# Table of density of states near the Fermi level and work function for films that contain vanadium

We look at 7 films that contain vanadium. The table gives their density of states near the Fermi level and work function. The values were calculated in VASP with PBEsol. Before these calculations, the structures had been relaxed with PBE.

| crystal | crystal structure | film | DOS within 0.2 eV of the Fermi level (states/eV per atom) | work function (eV) |
|---|---|---|---|---|
| NbVN2(11-20) | P3m1 | 7.8 Å | 0.562 | 3.96 |
| VC(001) | rock salt | 16.6 Å | 0.567 | 4.36 |
| VAl(110) | P4/mmm | 15.1 Å | 0.755 | 4.36 |
| YVSi2(110) | Pmc2_1 | 9.2 Å | 0.875 | 3.98 |
| Ti2V3Fe5(110) | – | 10 Å, Ti at the surface | 0.950 | 4.30 |
| VAs(001) | Pnma | 9.4 Å | 0.972 | 4.69 |
| VNi2(010) | Immm | 8.9 Å | 1.338 | 4.59 |

VNi2(010) has the highest density of states near the Fermi level in the table, 1.338 states/eV per atom. The lowest density of states near the Fermi level belongs to NbVN2(11-20), with 0.562 states/eV per atom. Sort the crystals by work function. The density of states near the Fermi level then mostly grows as well. So a larger work function tends to mean a higher density of states near the Fermi level.

Compare VC(001) and YVSi2(110). The work function is larger for VC(001), 4.36 eV against 3.98 eV. Still, the density of states near the Fermi level of VC(001) is lower, 0.567 states/eV per atom against 0.875 states/eV per atom. NbVN2(11-20) and YVSi2(110) are almost alike in work function, with 3.96 eV and 3.98 eV. In density of states near the Fermi level they are clearly apart, with 0.562 states/eV per atom and 0.875 states/eV per atom.